**Crystals that contain oxygen, calculated transverse speed of sound and shear modulus**

The table below lists transverse speed of sound and shear modulus for 10 crystals that contain oxygen, calculated with r2SCAN+rVV10 in the unnamed code.

| crystal | structure | transverse speed of sound (km/s) | shear modulus (GPa) |
|---|---|---|---|
| MgCoO3 | R-3 | 4.512 | 96.1 |
| Ca2PbO4 | Pbam | 3.147 | 60.5 |
| HfTiPb2O6 | P4mm | 2.502 | 57.2 |
| HfGeSn2O8 | Pm | 2.649 | 46.5 |
| ZrTiSn2O6 | R3m | 2.781 | 45.2 |
| SrBiSbO6 | P312 | 2.654 | 44.4 |
| La2MnCdO6 | R-3 | 2.475 | 43.1 |
| ZnO | zinc blende | 2.604 | 39.2 |
| Pb3BPO3 | P6_3/mmc | 1.785 | 26.2 |
| Cs4Ag3AuO4 | Fmm2 | 1.310 | 10.1 |

MgCoO3 has the highest transverse speed of sound, 4.512 km/s, and Cs4Ag3AuO4 the lowest, 1.310 km/s. Transverse speed of sound generally follows shear modulus: crystals whose shear modulus is higher mostly have a higher transverse speed of sound. An exception: HfTiPb2O6 has a shear modulus of 57.2 GPa against 44.4 GPa for SrBiSbO6, so the higher value, but a transverse speed of sound of 2.502 km/s against 2.654 km/s, which is lower.